# Point defects in crystals that contain arsenic: distance to the site's neighbours and change in volume per atom

What follows is a table of 11 point defects in crystals that contain arsenic, each given with its distance to the site's neighbours and change in volume per atom. None of these figures was measured: they come from calculations with PBEsol, carried out in VASP.

\begin{tabular}{lrrrr}
\hline
crystal & crystal structure & defect & mean distance to neighbours (Å) & change in volume (\%) \\
\hline
Al4Sb3As & I-42m & 6.25\% Pb & 2.894 & 2.06 \\
Al2AsP & R3m & Pb-doped, −1\% biaxial strain in the (0001) plane, cell of 28 atoms & 2.691 & 1.76 \\
Ga3Sb2As & Imm2 & In-doped, cell of 30 atoms & 2.718 & 1.41 \\
KFe2As2 & I4/mmm & Mn-doped, cell of 25 atoms & 2.368 & 0.64 \\
Al3In2As5 & Imm2 & 20\% Ge & 2.587 & 0.64 \\
AlIn3AsP3 & P3m1 & 8.33\% Si & 2.504 & 0.44 \\
In3SbAsP & Pm & S-doped, cell of 24 atoms & 2.655 & 0.32 \\
AlTlAsP & P3m1 & Sn-doped, cell of 36 atoms & 2.580 & -0.13 \\
AlIn4Sb4As & R3m & Cd-doped, cell of 30 atoms & 2.761 & -0.52 \\
AlGa2Sb2As & P2\_1 & Zn-doped, cell of 24 atoms & 2.580 & -0.90 \\
RbZn4As3 & P4/mmm & Sr-doped, cell of 32 atoms & 3.818 & -2.48 \\
\hline
\end{tabular}

The change in volume per atom ranges from -2.48 % for Sr-doped RbZn4As3 to 2.06 % for Al4Sb3As with 6.25% Pb. In this table, the change in volume per atom and the distance to the site's neighbours show no clear relation to each other.